# Computed effective electron mass and band gap of crystals that contain bismuth

I ran r2SCAN calculations in VASP for 10 crystals that contain bismuth, and the table gives the effective electron mass and band gap that came out of them. The crystal structures used here had already been relaxed with rev-vdW-DF2. The mean atomic mass is not a result of the calculations. It follows from the formula.

```
crystal,electron mass (mₑ),band gap (eV),mean atomic mass (u)
GeBi2Te4 (R-3m),0.128,0.73,143
SnBiSbTe4 (R3m),0.151,0.42,137
GeBi2Te3Se (R3m),0.169,0.43,136
GeBi2Sb2Te7 (P-3m1),0.091,0.36,136
GeBi3SbSe7 (P3m1),0.159,0.43,115
GaBiTeSe2 (Cm),0.338,0.51,113
TaPb2BiO6 (Pmm2),0.559,1.61,90
Ba2TaBiO6 (Pmm2),1.176,2.14,76
TaSn2BiO6 (Pmm2),0.634,1.93,72
Sr2TaBiO6 (Pmm2),2.405,2.05,66
```

I find the largest effective electron mass for Sr2TaBiO6, 2.405 mₑ, and the smallest for GeBi2Sb2Te7, 0.091 mₑ. Crystals with a higher mean atomic mass mostly have a smaller effective electron mass. The tendency does not hold for SnBiSbTe4 and GeBi2Sb2Te7. The mean atomic mass of SnBiSbTe4 is 137 u and that of GeBi2Sb2Te7 is 136 u, but the effective electron mass of SnBiSbTe4, 0.151 mₑ, is larger than the 0.091 mₑ of GeBi2Sb2Te7. Averaged over the 4 crystals that contain tantalum, the effective electron mass is 1.194 mₑ, compared with 0.173 mₑ for the remaining crystals.

Keep in mind that some of these crystals exist only on paper, and that these calculations do not show whether all of them can be made.